Results for point defects in crystals that contain gallium, maximum shift of a host atom and defect formation energy

All 14 point defects in crystals that contain gallium in the table were run with PET-OMat-S+D3(BJ) in UPET 0.3.1, and the columns give maximum shift of a host atom and defect formation energy.

```
crystal,crystal structure,defect,max. shift of a host atom (Å),defect formation energy (eV)
Ga7InSe8,P3m1,"In-on-Ga antisite (site 7 of 7), cell of 48 atoms",0.163,0.2
GaInSe2,P-6m2,"H interstitial, cell of 33 atoms",0.464,0.7
GaTlGe2Te2,R3m,"Te vacancy (next to 3 Tl), cell of 23 atoms",1.127,0.7
Al5GaSb4P2,Cm,"Ga interstitial, cell of 37 atoms",0.124,1.1
Al2GaSb2As,Imm2,"Ga-on-Sb antisite, cell of 30 atoms",0.228,1.7
Ga3InAs4,Amm2,"As vacancy (next to 2 Ga and 2 In), cell of 31 atoms",0.575,1.8
Ga3InTe2S2,P3m1,"Ga-on-Te antisite (site 2 of 2), cell of 32 atoms",0.125,2.1
GaIn5P6,P3m1,"In interstitial, cell of 37 atoms",2.700,2.2
GaAlP2,P3m1,"P-on-Ga antisite, cell of 36 atoms",0.102,2.4
AlGa3In4N8,P-4,"N vacancy (next to 1 Al, 2 Ga and 1 In), cell of 31 atoms",0.305,2.7
Ga5InP6,P3m1,"In-on-P antisite (site 5 of 6), cell of 36 atoms",0.225,2.9
Ga2AsP,R3m,"Ga vacancy (next to 3 As and 1 P), cell of 27 atoms",0.376,3.1
GaIn2P3,P3m1,"Ga vacancy, cell of 23 atoms",0.554,4.1
Sc6GaIn2N9,P-31m,"N vacancy (site 3 of 3), cell of 35 atoms",0.080,4.2
```

For the N vacancy in Sc6GaIn2N9 the maximum shift of a host atom is 0.080 Å, the smallest in the set, whereas the In interstitial in GaIn5P6 reaches 2.700 Å, the largest. Comparing maximum shift of a host atom with defect formation energy across the table, I don't see a clear pattern.

Defect energies are for the neutral state, taking the pure elements as the source and sink of atoms.